We calculated the band gap and net spin moment per atom of 6 crystals of space group Fm-3m using PBEsol as implemented in CP2K 2026.2. The table below collects the values. All crystal structures had been relaxed beforehand using HSE06. No calculation was needed for the mean atomic mass, which followed from each formula.

\begin{tabular}{lrrr}
\hline
crystal & mean atomic mass (u) & band gap (eV) & net moment per atom (μB) \\
\hline
Ba2ScRuO6 & 51.67 & 0.00 & 0.260 \\
Ba2AlRuO6 & 49.87 & 0.00 & 0.272 \\
MgMnF6 & 24.15 & 2.10 & 0.375 \\
CaMnF6 & 26.13 & 2.60 & 0.375 \\
BaMnF6 & 38.28 & 2.70 & 0.375 \\
SrMnF6 & 32.07 & 2.70 & 0.375 \\
\hline
\end{tabular}

The mean band gap was 0.90 eV for the 3 crystals that contain barium and 2.47 eV for the remainder. The net spin moment per atom and the band gap tended to go up together in this table.